The table below holds the volumes per atom of 13 crystals that contain phosphorus, obtained from optB88-vdW calculations performed in SIESTA. Unlike the other columns, the mean atomic mass comes directly from the formula, not from the calculations.

```
crystal      structure  volume per atom (Å³)  mean atomic mass (u)
BaSrP4O12         P2/m                11.709                 30.05
CrPS4             C2/m                20.524                 35.20
Ga4PN3           P-43m                14.065                 43.99
GaP        zinc blende                21.320                 50.35
LuNi2P2C        I4/mmm                13.457                 61.05
Zr3PC              R3c                18.023                 63.33
Nb4P2O           P-6m2                16.039                 64.22
TaNb4P5           C2/m                16.606                 70.74
GaInAsP         P222_1                25.491                 72.61
InP          rock salt                21.986                 72.90
CdSnP2           I-42d                26.703                 73.27
Hf3P2S3          P-62m                19.544                 86.70
Au2P3TeI2           Pm                26.581                108.53
```

CdSnP2 has the largest volume per atom in the table at 26.703 Å³, while BaSrP4O12 has the smallest at 11.709 Å³. A higher mean atomic mass mostly goes with a larger volume per atom. The trend does not hold for Nb4P2O and CrPS4. Although the mean atomic mass of Nb4P2O is higher (64.22 u versus 35.20 u), its volume per atom, 16.039 Å³, is smaller than that of CrPS4, 20.524 Å³.